Crystals that contain gallium and their minimum optical phonon frequency, density and maximum zone-centre phonon frequency without LO shift

This table lists minimum optical phonon frequency, density and maximum zone-centre phonon frequency without LO shift for 6 crystals that contain gallium, all calculated with PBEsol in VASP.

```
crystal           min. optical phonon at Γ (cm⁻¹)  density (g/cm³)  max. phonon at Γ, no LO shift (cm⁻¹)
AlGa3Bi4 (P-43m)                               30            6.994                                   275
Ga4InSb4P (Cm)                                 35            5.446                                   331
ZnGa2S4 (I-42m)                               101            3.910                                   361
GaAl3As4 (I-42m)                               86            4.085                                   371
GaAlP2 (P2/m)                                  72            3.194                                   464
ScGaCuC2 (P-4m2)                              -33            5.148                                   526
```

The highest density in the table belongs to AlGa3Bi4, at 6.994 g/cm³, and the lowest to GaAlP2, at 3.194 g/cm³. Minimum optical phonon frequency and density mostly pull in opposite directions in this table. One exception is AlGa3Bi4 against ScGaCuC2: AlGa3Bi4 has the higher minimum optical phonon frequency (30 cm⁻¹ versus -33 cm⁻¹), but its density is higher, 6.994 g/cm³ versus 5.148 g/cm³. Keep in mind what a negative entry means here. It is an imaginary phonon frequency, and it signals that the crystal is not stable in the form we computed.